# Elastic constant C11 and minimum optical phonon frequency of crystals that contain gallium

Here we compare elastic constant C11 and minimum optical phonon frequency for 12 crystals that contain gallium. The values come from calculations with SevenNet-0+D3(BJ), run in SevenNet.

```
crystal               C11 (GPa)  min. optical phonon at Γ (cm⁻¹)
AlGa3In2P6 (P3m1)         109.7                            34.93
AlGaIn2Sb4 (R3m)           60.9                            28.08
Ca3Ga2Cl2O5 (I4/mmm)      147.9                           -92.80
Ga3InS4 (P3m1)             79.9                            19.01
AlGaCu2O4 (P-3m1)         249.9                            47.76
GaInS2 (P6_3mc)            82.8                            17.40
MgZnGa4O8 (F-43m)         221.0                           117.25
Al2GaInO6 (P-6m2)         247.9                          -223.19
Sc2GaInO6 (P-6m2)         259.2                          -126.79
GaIn3Se3S (P3m1)           71.5                            19.01
BaLiGaF6 (P-31c)           75.1                            59.42
Ga3InTe2Se2 (P3m1)         55.2                            14.95
```

In this table, minimum optical phonon frequency and elastic constant C11 show no clear relation. Sc2GaInO6 has the highest elastic constant C11 in the table, at 259.2 GPa. Ga3InTe2Se2 has the lowest elastic constant C11, at 55.2 GPa. Read negative values in the table as imaginary frequencies. When one appears, the structure cannot be stable in this arrangement.